Using VASP at the PBE level, we obtain the density and volume per atom for 8 crystals of space group Pm-3n. The table below summarizes them. The calculations do not produce the mean atomic mass. We obtain it from the formula.

| crystal | density (g/cm³) | mean atomic mass (u) | volume per atom (Å³) |
|---|---|---|---|
| Y | 4.4 | 88.9 | 33.7 |
| Pb | 10.5 | 207.2 | 32.9 |
| MgS | 1.7 | 28.2 | 28.3 |
| Mo3Se | 9.7 | 91.7 | 15.7 |
| InRu3 | 11.1 | 104.5 | 15.7 |
| Ir | 21.1 | 192.2 | 15.1 |
| Cu | 8.6 | 63.5 | 12.3 |
| Co | 9.2 | 58.9 | 10.6 |

For the density, Ir marks the upper end of the table at 21.1 g/cm³, and MgS marks the lower end at 1.7 g/cm³. Crystals with a higher mean atomic mass mostly have a higher density as well. Compare Y with Co. The mean atomic mass of Y is higher (88.9 u against 58.9 u), while its density is lower (4.4 g/cm³ against 9.2 g/cm³). Density equals mean atomic mass over volume per atom. The atoms of Y are heavier than those of Co, but the volume per atom, 33.7 Å³ against 10.6 Å³, is larger still in proportion, and so Y is the less dense crystal.